## Comparing crystals that contain cadmium by density, transverse speed of sound and elastic constant C11

Using UPET 0.3.1 and PET-OMAD-S, we calculated the density, transverse speed of sound and elastic constant C11 for 10 crystals that contain cadmium, and the table shows the results.

```
crystal,density (g/cm³),transverse speed of sound (km/s),C11 (GPa)
Mg4CdS5 (I-4m2),2.7,2.53,85.22
Zn2CdS3 (P3m1),4.5,2.44,107.99
CdSnF6 (R-3),4.6,1.79,30.47
MgCdTe2 (P3m1),4.8,1.58,54.51
ZnCd2Se3 (P3m1),5.6,1.81,80.37
Zn3Cd3HgSe7 (R3m),5.9,1.81,82.90
ZrCdO3 (R-3),6.4,2.64,257.91
CdSnBiP (R3m),6.4,1.39,77.29
Cd2Si (antifluorite),6.5,1.52,83.53
HgCdSe2 (R3m),6.9,1.46,75.75
```

ZrCdO3 has the highest elastic constant C11 in the table, at 257.91 GPa, and CdSnF6 the lowest, at 30.47 GPa. Crystals with a higher transverse speed of sound tend to have a higher elastic constant C11 as well, though not in every case. Not every crystal fits. CdSnF6 has a transverse speed of sound of 1.79 km/s and CdSnBiP one of 1.39 km/s, so the transverse speed of sound of CdSnF6 is higher. Yet the elastic constant C11 of CdSnF6 is lower: 30.47 GPa against 77.29 GPa.